The elastic constant C12, elastic constant C44, minimum optical phonon frequency and Poisson's ratio of crystals of two elements

For 9 crystals of two elements we compute the elastic constant C12, elastic constant C44, minimum optical phonon frequency and Poisson's ratio with CHGNet 0.3.0, using the chgnet package, and collect the results in the table below.

| crystal | structure | C12 (GPa) | C44 (GPa) | min. optical phonon at Γ (cm⁻¹) | Poisson's ratio |
|---|---|---|---|---|---|
| NbB2 | P6/mmm | 275 | 70.30 | 121.04 | 0.417 |
| AuPt | P4/mmm | 185 | 33.30 | 70.67 | 0.439 |
| NbAs | I4_1md | 177 | 32.59 | 83.61 | 0.412 |
| WP | WC type | 154 | 35.13 | 251.86 | 0.419 |
| WC | WC type | 153 | 33.27 | 373.29 | 0.371 |
| SnO2 | rutile | 132 | 54.14 | 97.01 | 0.334 |
| GaP | wurtzite | 72 | 9.49 | 57.19 | 0.414 |
| Ag3Hg | Cu3Au type | 60 | 12.77 | 37.48 | 0.427 |
| Mg2Ni | antifluorite | 31 | 11.53 | 153.63 | 0.350 |

The elastic constant C44 spans a range from 9.49 GPa for GaP to 70.30 GPa for NbB2. The table shows a general tendency for the elastic constant C12 to rise as the elastic constant C44 rises. One exception concerns SnO2 and NbAs: SnO2 has the higher elastic constant C44, 54.14 GPa compared with 32.59 GPa, but its elastic constant C12, 132 GPa, is lower than the 177 GPa of NbAs.